Calculations with SCAN in VASP provided the formation energy, minimum direct gap and lattice parameter a for the 9 crystals of space group Pmm2 in the following table. No calculation is needed for the mean atomic mass, which is determined by the formula.

```
crystal	formation energy (eV/atom)	mean atomic mass (u)	minimum direct gap (eV)	a (Å)
SnPbBi2O6	-1.2294	84.0	1.278	3.74
HfPbBi2O6	-1.8150	90.0	1.292	3.72
ZrPbBi2O6	-1.7865	81.2	1.292	3.72
TiPbBi2O6	-1.7503	76.9	1.771	3.66
ZrTiPb2O6	-2.6544	64.9	2.761	4.02
KScZr2O6	-3.3835	36.2	3.874	4.05
KLaZr2O6	-3.5817	45.6	4.023	4.11
BaHf2PbO6	-3.3057	79.8	4.174	4.13
KLuZr2O6	-3.4472	49.3	4.413	3.59
```

Among these crystals, the largest minimum direct gap belongs to KLuZr2O6, at 4.413 eV, and the smallest to SnPbBi2O6, at 1.278 eV. Across the table, minimum direct gap and formation energy tend to move in opposite directions: where the minimum direct gap is larger, the formation energy is mostly lower.

For TiPbBi2O6 and HfPbBi2O6, the tendency is reversed. Although TiPbBi2O6 has the larger minimum direct gap (1.771 eV against 1.292 eV), its formation energy of −1.7503 eV/atom is higher than that of HfPbBi2O6, −1.8150 eV/atom. Taking only the 4 crystals that contain bismuth, the mean minimum direct gap comes to 1.408 eV. The remaining crystals give 3.849 eV.